Calculations with PBEsol in VASP 6.6.1 supplied the density of states near the Fermi level and defect formation energy of the 8 point defects in crystals that contain scandium shown in the table.

| crystal | crystal structure | defect | DOS within 0.4 eV of the Fermi level (states/eV per atom) | defect formation energy (eV) |
|---|---|---|---|---|
| ScIn3 | Cu3Au type | In vacancy, cell of 31 atoms | 0.442 | 0.18 |
| SrScIr4 | F-43m | Ir-on-Sc antisite, cell of 24 atoms | 0.898 | 4.55 |
| ScTaB4 | Pmmm | Sc-on-Ta antisite, cell of 24 atoms | 0.149 | −0.13 |
| Sc3AuRu2 | P4/mmm | Au-on-Ru antisite, cell of 24 atoms | 0.458 | −0.37 |
| ScSe | NiAs type | B interstitial, cell of 37 atoms | 0.660 | 2.69 |
| Sc2Ni2Sn | P4/mbm | Sn-on-Ni antisite, cell of 30 atoms | 0.608 | 0.47 |
| Sc2MnPt9 | P4/mmm | N interstitial, cell of 25 atoms | 0.625 | 2.18 |
| ScHf2C3 | P-3m1 | Sc-on-Hf antisite, cell of 24 atoms | 0.365 | 1.65 |

Of all entries, the highest defect formation energy belongs to the Ir-on-Sc antisite in SrScIr4 (4.55 eV) and the lowest defect formation energy to the Au-on-Ru antisite in Sc3AuRu2 (−0.37 eV). The defect formation energy and the density of states near the Fermi level tend to rise together in this table. The Sc-on-Hf antisite in ScHf2C3 has a higher defect formation energy than the Au-on-Ru antisite in Sc3AuRu2 (1.65 eV against −0.37 eV), yet its density of states near the Fermi level is lower, at 0.365 states/eV per atom against 0.458 states/eV per atom. All defects are treated as neutral. Their energies are given for exchange of atoms with the pure elements.